For 10 point defects in crystals that contain silicon, the maximum atomic spin moment and gap between filled and empty levels were calculated with LDA using VASP. The results are collected in the following table. The crystal structures used in these calculations had previously been relaxed with PBEsol.

| crystal | crystal structure | defect | max. spin moment of an atom (μB) | gap between filled and empty levels (eV) |
|---|---|---|---|---|
| Si3Ge2 | C2/m | Ge vacancy (next to 1 Ge and 3 Si), cell of 29 atoms | 0.000 | 0.0 |
| Si5Ge3 | Amm2 | Si vacancy (next to 4 Si), +4.5% biaxial strain in the (001) plane, cell of 31 atoms | 0.000 | 0.0 |
| Ge2SiN4 | Imma | Ge vacancy (4-fold site), cell of 27 atoms | 0.001 | 0.0 |
| Zn2SiO4 | I-42d | Zn vacancy, cell of 27 atoms | 0.193 | 0.0 |
| Ba3SiO5 | I4/mcm | Sb-doped, cell of 36 atoms | 0.212 | 0.3 |
| LuScSi2O7 | C2 | Sb-doped, cell of 44 atoms | 0.214 | 0.1 |
| SiO2 | P3_221 | H interstitial, cell of 28 atoms | 0.226 | 0.4 |
| ScInSi2O7 | C2 | Ga-doped, cell of 33 atoms | 0.303 | 0.2 |
| HfSiO4 | P-6m2 | P-doped, cell of 36 atoms | 0.330 | 0.8 |
| Si3GeO8 | Cmmm | P-doped, cell of 24 atoms | 0.384 | 0.3 |

Dividing the table into the 7 crystals that contain oxygen and the remainder gives mean gaps between filled and empty levels of 0.3 eV and 0.0 eV, respectively. As a rule, the crystals whose gap between filled and empty levels is larger are also those whose maximum atomic spin moment is larger. The tendency is not without exceptions. The tendency does not hold for Sb-doped Ba3SiO5 and Ga-doped ScInSi2O7: with 0.3 eV the gap between filled and empty levels of Sb-doped Ba3SiO5 is larger than the 0.2 eV of Ga-doped ScInSi2O7, while the maximum atomic spin moment of Sb-doped Ba3SiO5, 0.212 μB, is smaller than that of Ga-doped ScInSi2O7, 0.303 μB.